**Table of mean nearest-neighbour distance, elastic constant C11 and elastic constant C44 for crystals that contain indium**

The mean nearest-neighbour distance, elastic constant C11 and elastic constant C44 given here for 8 crystals that contain indium were calculated, with PET-MAD-S 1.6 as the method and UPET as the code.

| crystal | mean nearest-neighbour distance (Å) | C11 (GPa) | C44 (GPa) |
|---|---|---|---|
| LiIn2Ge (Heusler) | 3.0480 | 32.94 | 10.40 |
| YSc2InN4 (R3m) | 2.2969 | 353.05 | 102.92 |
| In4AuIr (R-3m) | 2.7467 | 117.20 | 18.99 |
| Ga2InSb2N (I-4m2) | 2.4125 | 58.98 | 9.07 |
| InIrBi (half-Heusler) | 2.8243 | 148.33 | 30.55 |
| Lu2InN3 (I4/mmm) | 2.3313 | 349.05 | 132.37 |
| In3Au7Sn2Bi3 (P3m1) | 2.8548 | 74.61 | 7.88 |
| AlIn2Sb2P (P3m1) | 2.6457 | 80.70 | 22.19 |

As a rule, the elastic constant C11 tends to be lower where the mean nearest-neighbour distance is larger. Against the tendency, the elastic constant C11 of InIrBi is higher than that of Ga2InSb2N (148.33 GPa against 58.98 GPa), even though InIrBi has the larger mean nearest-neighbour distance (2.8243 Å against 2.4125 Å). Of all entries, LiIn2Ge has the largest mean nearest-neighbour distance (3.0480 Å), while YSc2InN4 has the smallest (2.2969 Å).